The calculations used PBEsol in Quantum ESPRESSO and cover 17 gallium vacancies in crystals that contain gallium. For each, the table gives the density of states near the Fermi level and defect formation energy.

| crystal | crystal structure | defect | DOS within 0.4 eV of the Fermi level (states/eV per atom) | defect formation energy (eV) |
|---|---|---|---|---|
| Ga6AsN5 | P3m1 | Ga vacancy (site 6 of 6), cell of 35 atoms | 0.071 | -1.89 |
| AlGa4PN4 | R3m | Ga vacancy (site 1 of 4), cell of 29 atoms | 0.074 | -0.24 |
| AlGa2PN2 | P3m1 | Ga vacancy (site 1 of 4), cell of 35 atoms | 0.087 | -0.55 |
| Al4Ga2As3N3 | P3m1 | Ga vacancy (4-fold site), cell of 35 atoms | 0.134 | -0.13 |
| Ga2AsN | P3m1 | Ga vacancy (3-fold site), cell of 35 atoms | 0.153 | 0.91 |
| Ga2CO | P3m1 | Ga vacancy (next to 1 C and 3 O), cell of 35 atoms | 0.154 | -0.04 |
| GaInSbP | R3m | Ga vacancy, cell of 27 atoms | 0.174 | 0.58 |
| Ga2SbP | P3m1 | Ga vacancy (next to 3 P and 1 Sb), cell of 35 atoms | 0.190 | 2.12 |
| Al3Ga3PN5 | P3m1 | Ga vacancy (site 1 of 3), cell of 35 atoms | 0.222 | 4.12 |
| Ga2PN | R3m | Ga vacancy (next to 3 N and 1 P), cell of 27 atoms | 0.226 | 2.97 |
| Ga3Sb2P | P3m1 | Ga vacancy (next to 4 Sb), cell of 23 atoms | 0.319 | 1.70 |
| GaAu5 | R32 | Ga vacancy, cell of 23 atoms | 0.342 | 1.10 |
| GaP | rock salt | Ga vacancy, cell of 31 atoms | 0.458 | 1.74 |
| Ti2GaC | P6_3/mmc | Ga vacancy, cell of 31 atoms | 0.473 | 2.90 |
| LaGa2 | Cmmm | Ga vacancy, −2.4% biaxial strain in the (11-20) plane, cell of 23 atoms | 0.706 | 1.99 |
| Cr2GaC | P6_3/mmc | Ga vacancy, cell of 31 atoms | 0.860 | 1.92 |
| Mn6GaInC2 | Fm-3m | Ga vacancy, cell of 39 atoms | 0.867 | 3.14 |

The density of states near the Fermi level is highest for the Ga vacancy in Mn6GaInC2 and lowest for the Ga vacancy in Ga6AsN5. In most cases, the crystals with the higher density of states near the Fermi level also have the higher defect formation energy. The Ga vacancy in Cr2GaC and the Ga vacancy in Al3Ga3PN5 run against this tendency. The Ga vacancy in Cr2GaC has the higher density of states near the Fermi level of the two (0.860 states/eV per atom against 0.222 states/eV per atom), yet its defect formation energy is lower (1.92 eV against 4.12 eV). The Ga vacancy in GaAu5 and the Ga vacancy in Ga2SbP likewise run against the tendency. With 0.342 states/eV per atom, the Ga vacancy in GaAu5 has a higher density of states near the Fermi level than the Ga vacancy in Ga2SbP, which has 0.190 states/eV per atom. Nevertheless, the defect formation energy of the Ga vacancy in GaAu5 is lower: 1.10 eV versus 2.12 eV.

Each defect is neutral. The reported energies correspond to exchange of atoms with the pure elements.